Listed below are 9 crystals of space group F-43m that contain sulfur together with their net spin moment per atom, density and lattice parameter a. Each value is the result of a PBEsol calculation performed in VASP.

```
crystal    net moment per atom (μB)  density (g/cm³)    a (Å)
Cr4FeCuS8                     0.508            4.253   9.6972
Fe3S4                         0.428            4.962   9.2516
AlMo4S8                       0.040            4.912   9.6632
Mn4FeCuS8                     0.539            4.646   9.4781
MnCr4FeS8                     1.447            3.966   9.8761
FeCu6GeS8                     0.154            4.620  10.3277
Ta4FeS8                       0.317            7.168   9.8652
NaLiMn4S8                     0.715            3.465   9.9004
Cr4CdFeS8                     1.135            4.197  10.0045
```

The largest net spin moment per atom in the table belongs to MnCr4FeS8 (1.447 μB), the smallest to AlMo4S8 (0.040 μB). Across the table, the density tends to decrease as the net spin moment per atom increases, though not in every case. One departure from the trend concerns Fe3S4 and FeCu6GeS8. With a net spin moment per atom of 0.428 μB, Fe3S4 lies above FeCu6GeS8 at 0.154 μB, but its density, 4.962 g/cm³, is higher than that of FeCu6GeS8, 4.620 g/cm³. Another exception is found for Ta4FeS8 and AlMo4S8. Although Ta4FeS8 has the larger net spin moment per atom, at 0.317 μB against 0.040 μB, its density of 7.168 g/cm³ is higher than the 4.912 g/cm³ obtained for AlMo4S8. Dividing the table into the 3 crystals that contain chromium and the remainder gives mean net spin moments per atom of 1.030 μB and 0.365 μB, respectively.